# Calculated mean nearest-neighbour distance and minimum direct gap of films that contain yttrium

Calculations with PBE, run in VASP, provide the mean nearest-neighbour distance and minimum direct gap of the 9 films that contain yttrium below.

| crystal | crystal structure | film | mean nearest-neighbour distance (Å) | minimum direct gap (eV) |
|---|---|---|---|---|
| YSc2N3(010) | Immm | 9.4 Å | 2.24 | 0.150 |
| YSc5N6(100) | C2/m | 6.9 Å | 2.26 | 0.219 |
| YSc4N5(001) | I4/m | 6.9 Å | 2.22 | 0.240 |
| La2YSc2InN6(010) | – | 7 Å, La at the surface | 2.31 | 0.384 |
| Y2ZrCdO6(001) | P2_1/c | 5.8 Å | 2.07 | 2.293 |
| La2LuYO6(010) | Cm | 7.6 Å | 2.21 | 2.805 |
| YScO3(11-20) | P3m1 | 7.1 Å | 2.07 | 3.135 |
| Y2Al2SO5(11-20) | – | 11 Å, S at the surface | 1.99 | 3.345 |
| Y2Si2SO6(110) | – | 11 Å, S at the surface | 1.78 | 4.402 |

Of all entries, La2YSc2InN6(010) has the largest mean nearest-neighbour distance (2.31 Å) and Y2Si2SO6(110) the smallest mean nearest-neighbour distance (1.78 Å). Crystals with a larger minimum direct gap tend to have a smaller mean nearest-neighbour distance, though not in every case. La2YSc2InN6(010) runs against this trend. Its minimum direct gap is larger than that of YSc2N3(010) (0.384 eV against 0.150 eV), yet its mean nearest-neighbour distance is larger (2.31 Å against 2.24 Å).